Table of elastic constant C11 and longitudinal speed of sound for crystals of space group P4_2/mmc

Consider 7 crystals of space group P4_2/mmc. For each of them, elastic constant C11 and longitudinal speed of sound were calculated with r2SCAN, using the unnamed code, and the results are collected in the table.

| crystal | C11 (GPa) | longitudinal speed of sound (km/s) |
|---|---|---|
| NiO | 328.7 | 6.815 |
| CuO | 228.2 | 5.676 |
| ReW3 | 602.1 | 5.156 |
| TaW3 | 555.7 | 4.854 |
| PdSe | 119.4 | 3.915 |
| PtSe | 172.2 | 3.804 |
| SnSe | 38.8 | 2.841 |

Of all entries, NiO shows the highest longitudinal speed of sound (6.815 km/s), while SnSe shows the lowest (2.841 km/s). Next, set longitudinal speed of sound against elastic constant C11. On the whole, the crystals with a higher longitudinal speed of sound are those with a higher elastic constant C11. NiO runs against this trend. Its longitudinal speed of sound is higher than that of ReW3 (6.815 km/s against 5.156 km/s), yet its elastic constant C11 is lower (328.7 GPa against 602.1 GPa). Likewise, compare CuO with TaW3. The longitudinal speed of sound of CuO is higher (5.676 km/s versus 4.854 km/s), and still its elastic constant C11 of 228.2 GPa is lower than that of TaW3, which is 555.7 GPa. The 3 crystals that contain selenium have a mean longitudinal speed of sound of 3.520 km/s. The others average 5.625 km/s.